This file holds minimum direct gap, mean nearest-neighbour distance and refractive index for 17 crystals that contain aluminium. The values come from PBEsol calculations run in VASP.

```
crystal    structure  minimum direct gap (eV)  mean nearest-neighbour distance (Å)  long-wavelength refractive index
YAl2InN4       P-42m                     1.85                                1.996                             2.516
Al5As4P          I-4                     1.77                                2.417                             3.048
Al2GaInO6      P-3m1                     2.78                                1.915                             1.974
ScAlCu2O4      P-3m1                     2.19                                1.878                             2.429
Al5GaP6         P31m                     2.08                                2.363                             2.955
CaAl2Te4       P-42m                     1.41                                2.693                             2.500
MgTiAl2O6        R-3                     3.39                                1.874                             2.075
YAl2Cu3O6       C2/m                     2.01                                1.886                             2.371
LaAlO3      P6_3/mmc                     3.37                                1.965                             2.021
YAlO3       P6_3/mmc                     3.94                                1.931                             1.961
TaAlO4          P2/c                     3.85                                1.901                             2.155
BeAl2SiN4      I-42m                     3.27                                1.797                             2.150
YScAl2N4        C2/m                     1.58                                2.109                             2.860
Al4AsP3           Cm                     1.58                                2.377                             2.936
LaScAl2O6      P-3m1                     3.89                                1.932                             2.055
Al3GaP4        P-43m                     1.49                                2.365                             2.982
LuScAl2O6       Imm2                     3.80                                1.931                             2.094
```

The table shows a trend. Where the minimum direct gap is larger, the refractive index is mostly lower. Compare TaAlO4 and Al2GaInO6. TaAlO4 has the larger minimum direct gap, 3.85 eV against 2.78 eV. But its refractive index is higher, 2.155 against 1.974. 4 crystals in the table contain phosphorus. Their mean refractive index is 2.980, against 2.243 for the rest. The refractive index is highest for Al5As4P and lowest for YAlO3. The values are 3.048 and 1.961.